The values below are calculated, not measured. They give the minimum direct gaps of 13 crystals of three elements, from LDA runs in FLEUR. The structures used here come from an earlier relaxation with PBEsol. The calculations do not give the mean atomic mass. We obtain it from the formula.

| crystal | structure | mean atomic mass (u) | minimum direct gap (eV) |
|---|---|---|---|
| TiSn3S8 | R-3m | 55.0 | 0.393 |
| YTlSe2 | R-3m | 112.8 | 1.694 |
| PbZrO3 | P4mm | 69.3 | 2.574 |
| SiGeO4 | P-42_1m | 27.5 | 2.934 |
| YAgO2 | P6_3/mmc | 57.2 | 2.851 |
| Sc2Sn2O7 | Fd-3m | 39.9 | 2.872 |
| MgZnO2 | I4_1/amd | 30.4 | 3.145 |
| TiZnO3 | R3c | 32.2 | 2.863 |
| In2CdSe4 | P-42m | 94.0 | 0.772 |
| Ga3AlAs4 | P3m1 | 67.0 | 0.388 |
| AgNbO3 | P4/mbm | 49.8 | 0.813 |
| Cs6I4O | R-3c | 120.1 | 1.982 |
| YCuO2 | R-3m | 46.1 | 2.680 |

The minimum direct gap and the mean atomic mass tend to move in opposite ways. A larger minimum direct gap usually comes with a lower mean atomic mass. Among the departures from this tendency is Cs6I4O. Its minimum direct gap of 1.982 eV exceeds the 0.393 eV of TiSn3S8, whereas its mean atomic mass (120.1 u) is higher than the 55.0 u found for TiSn3S8.